# Electron affinity, ionisation energy and band gap of films with (100) faces

The table below lists the electron affinity, ionisation energy and band gap of 7 films with (100) faces, calculated with HSE06 in VASP 6.6.1. All calculations start from structures previously relaxed with PBEsol.

```
crystal         crystal structure   film  electron affinity (eV)  ionisation energy (eV)  band gap (eV)
Cs2IF(100)                 P4/mbm  8.7 Å                   0.784                    4.04           3.26
KHS(100)                   P2_1/m  8.4 Å                   1.173                    5.16           3.99
BaIF(100)                  P4/nmm  9.2 Å                   1.298                    5.88           4.58
Ba5P4(100)                   Pnma  8.3 Å                   1.370                    2.36           0.99
Sc2GeS4(100)                I-4m2  5.2 Å                   3.513                    5.28           1.77
Ga3Sb2As(100)               I-4m2  8.4 Å                   3.799                    4.94           1.15
AlGa4As4P(100)              I-4m2  6.0 Å                   4.739                    5.54           0.80
```

AlGa4As4P(100) and BaIF(100) mark the lower and upper limits of the band gap, with 0.80 eV and 4.58 eV respectively. Where the electron affinity is larger, the band gap is usually smaller. Compare BaIF(100) and Cs2IF(100). The electron affinity of BaIF(100) (1.298 eV) is larger than that of Cs2IF(100) (0.784 eV), but the band gap of BaIF(100) (4.58 eV) is larger than that of Cs2IF(100) (3.26 eV).